**A survey of density, mean nearest-neighbour distance and Fermi velocity in crystals that contain mercury**

Here we compare 9 crystals that contain mercury in terms of their density, mean nearest-neighbour distance and Fermi velocity. The values were computed with optB88-vdW, using CP2K. The mean atomic mass is not a result of the calculations. It follows directly from the chemical formula.

\begin{tabular}{lrrrr}
\hline
crystal & density (g/cm³) & mean atomic mass (u) & mean nearest-neighbour distance (Å) & mean Fermi velocity (×10⁵ m/s) \\
\hline
CdHgAsCl (P3m1) & 5.572 & 105.84 & 2.68 & 3.469 \\
HgSe (rock salt) & 9.332 & 139.78 & 2.92 & 5.776 \\
HgSiBiN (P3m1) & 7.793 & 112.92 & 2.14 & 2.854 \\
HgPbTe2 (R-3m) & 8.317 & 165.75 & 3.18 & 6.234 \\
NaHgF2 (R-3m) & 6.491 & 65.39 & 2.28 & 4.058 \\
YHg (CsCl type) & 9.338 & 144.75 & 3.22 & 3.147 \\
HgSnTeSe (R3m) & 7.472 & 131.47 & 3.04 & 6.498 \\
HgPtTeSe (P4/mmm) & 10.600 & 150.56 & 2.85 & 8.323 \\
CaHg (CsCl type) & 7.437 & 120.33 & 3.27 & 7.278 \\
\hline
\end{tabular}

There is a general tendency for the mean atomic mass to be higher where the density is higher. A counterexample is provided by YHg and HgPbTe2. With a density of 9.338 g/cm³, YHg lies above HgPbTe2 at 8.317 g/cm³, but its mean atomic mass, at 144.75 u, is lower than the 165.75 u found for HgPbTe2. One might expect the crystal with heavier atoms to be the denser one. For HgPbTe2 and YHg this is not so, because the volume per atom of HgPbTe2, 33.093 Å³, is enough above that of YHg, 25.741 Å³, to make HgPbTe2 the less dense. For the 3 crystals that contain selenium, the density averages 9.135 g/cm³. The other crystals in the table average 7.491 g/cm³. The density spans a range from 5.572 g/cm³ for CdHgAsCl to 10.600 g/cm³ for HgPtTeSe.